Computed electron affinity and ionisation energy of selected films with (11-20) faces

The table below lists the electron affinity and ionisation energy of 11 films with (11-20) faces, all calculated with optB88-vdW in CP2K 2026.2. The geometries come from an earlier relaxation with PBEsol.

```
crystal,crystal structure,film,electron affinity (eV),ionisation energy (eV)
YZrHCl(11-20),R3m,7.0 Å,2.983,3.1
SiGe2Sn(11-20),R3m,"4.1 Å, H-capped",2.883,4.9
AlBN2(11-20),–,"7 Å, Al at the surface",2.756,5.2
Ga5As4P(11-20),R3m,4.0 Å,3.822,5.4
SnC(11-20),wurtzite,"3.6 Å, H-capped",1.629,5.7
Al2GaP3(11-20),P3m1,7.7 Å,4.378,5.8
HfTeO(11-20),P3m1,3.5 Å,3.878,6.0
Zn5SeS4(11-20),R3m,7.7 Å,3.817,6.2
BaCaF4(11-20),R-3m,4.1 Å,1.284,7.1
LiNbO3(11-20),R3c,10.3 Å,4.054,7.2
KLuF4(11-20),R-3m,5.8 Å,2.311,8.1
```

I could not find a clear connection between the electron affinity and the ionisation energy in these results. The electron affinity ranges from 1.284 eV for BaCaF4(11-20) up to 4.378 eV for Al2GaP3(11-20).